Mean nearest-neighbour distance and minimum optical phonon frequency across crystals of space group Immm

Table of mean nearest-neighbour distance and minimum optical phonon frequency for 11 crystals of space group Immm. The calculations were done in MACE with MACE-MPA-0. Mean atomic mass comes straight from the formula, not from the calculations.

| crystal | mean nearest-neighbour distance (Å) | mean atomic mass (u) | min. optical phonon at Γ (cm⁻¹) |
|---|---|---|---|
| ZrTa4C5 | 2.2361 | 88 | 90 |
| Y2TaN3O | 2.0706 | 60 | -161 |
| BiSbSe3 | 2.8747 | 114 | -84 |
| Ge2SnTeSe2 | 2.8702 | 92 | -94 |
| MoB4 | 1.8958 | 28 | 282 |
| Ni3Pd2 | 2.5085 | 78 | 104 |
| FePb2O3 | 2.2036 | 86 | -150 |
| Ti2MoSnO8 | 2.0003 | 37 | -126 |
| PtRh2 | 2.7286 | 134 | 116 |
| Si3GeO8 | 1.7892 | 24 | 215 |
| Pt2W | 2.7498 | 191 | 87 |

The minimum optical phonon frequency runs from -161 cm⁻¹ for Y2TaN3O up to 282 cm⁻¹ for MoB4. Minimum optical phonon frequency and mean nearest-neighbour distance look unrelated in this set, at least as far as we can tell from the table. If a frequency in this table is negative, read it as imaginary. An imaginary frequency means the structure, in this form, is not stable.